## Point defects in crystals that contain oxygen compared by density of states near the Fermi level and maximum atomic spin moment

This entry covers 11 point defects in crystals that contain oxygen. Their density of states near the Fermi level and maximum atomic spin moment come from r2SCAN calculations run in the unnamed code. The crystal structures were relaxed with PBE before these calculations.

| crystal | crystal structure | defect | DOS within 0.4 eV of the Fermi level (states/eV per atom) | max. spin moment of an atom (μB) |
|---|---|---|---|---|
| Hf5N5O2 | C2/m | V-doped, cell of 36 atoms | 0.120 | 1.658 |
| TiAlO3 | R-3 | Sn-doped, cell of 40 atoms | 0.133 | 0.795 |
| V2In2S3O3 | C2 | 11.1% Cl | 0.207 | 1.511 |
| VInO3 | R32 | 4.17% F | 0.210 | 1.663 |
| TiV3O8 | Cm | Ti-on-V antisite (6-fold site), cell of 36 atoms | 0.233 | 1.036 |
| TiVW2O8 | Immm | V-on-W antisite, cell of 36 atoms | 0.272 | 1.630 |
| Sr2MgReO6 | Fm-3m | F-doped, cell of 40 atoms | 0.284 | 0.663 |
| Ti2VWO8 | Cmm2 | O vacancy (site 1 of 4), cell of 23 atoms | 0.301 | 1.622 |
| NiAgO2 | R-3m | 14.3% Ge | 0.352 | 1.102 |
| CoO | R-3m | Co vacancy, cell of 27 atoms | 0.375 | 2.551 |
| V2O3 | R-3c | V interstitial, cell of 41 atoms | 0.540 | 1.436 |

Looking at the density of states near the Fermi level, V-doped Hf5N5O2 is at the low end of the table with 0.120 states/eV per atom and the V interstitial in V2O3 at the high end with 0.540 states/eV per atom. Knowing the maximum atomic spin moment of a crystal in this table tells you little about its density of states near the Fermi level.